This brief covers 7 films that contain oxygen. Their ionisation energy and band gap, as listed in the table, were calculated with HSE06 in VASP. All calculations start from geometries previously relaxed with PBE.

| crystal | crystal structure | film | ionisation energy (eV) | band gap (eV) |
|---|---|---|---|---|
| Si2TeC2O7(010) | – | 8 Å, Te at the surface | 5.92 | 2.6 |
| Ge2N2O(110) | Imm2 | 8.8 Å | 7.71 | 3.0 |
| GeO2(100) | rutile | 6.7 Å | 9.69 | 3.7 |
| Ga2O3(100) | – | 12 Å, Ga at the surface | 8.25 | 3.8 |
| Mg3ZnO4(110) | P4/mmm | 8.5 Å | 6.00 | 3.9 |
| ZnBeO2(11-20) | P3m1 | 7.4 Å | 7.15 | 4.1 |
| MgO(001) | rock salt | 6.4 Å | 6.34 | 4.8 |

The band gap and the ionisation energy of these crystals do not appear to be related in any systematic way. Among the crystals listed, MgO(001) has the largest band gap (4.8 eV) and Si2TeC2O7(010) the smallest (2.6 eV).